# Density and volume per atom across crystals with the cubic perovskite structure

The table lists density and volume per atom for 12 crystals with the cubic perovskite structure, calculated with PET-OMat-S in UPET 0.3.1. Mean atomic mass follows directly from composition and needs no calculation.

```
crystal	density (g/cm³)	mean atomic mass (u)	volume per atom (Å³)
CaCoO3	4.5	29.4	10.78
LiSrH3	2.9	19.5	11.00
SrCoO3	5.6	38.9	11.52
CaHfO3	6.4	53.3	13.79
MgCoO3	4.3	26.2	10.05
CrPbO3	8.6	61.4	11.91
BaCuH3	5.6	40.8	12.19
KNbO3	4.5	36.0	13.34
LiNbO3	3.9	29.6	12.69
CsTaO3	8.5	72.4	14.21
SrAuH3	7.7	57.5	12.47
SrTaO3	7.8	63.3	13.45
```

As a rule, the mean atomic mass is higher in crystals whose volume per atom is larger. KNbO3 and CrPbO3 go against this tendency. KNbO3 has the larger volume per atom (13.34 Å³ against 11.91 Å³), yet its mean atomic mass is lower: 36.0 u against 61.4 u. Averaged over the 3 crystals that contain cobalt, volume per atom is 10.78 Å³. Over the remaining crystals it is 12.78 Å³. Volume per atom climbs steadily along the series MgCoO3 10.05 Å³, CaCoO3 10.78 Å³, SrCoO3 11.52 Å³.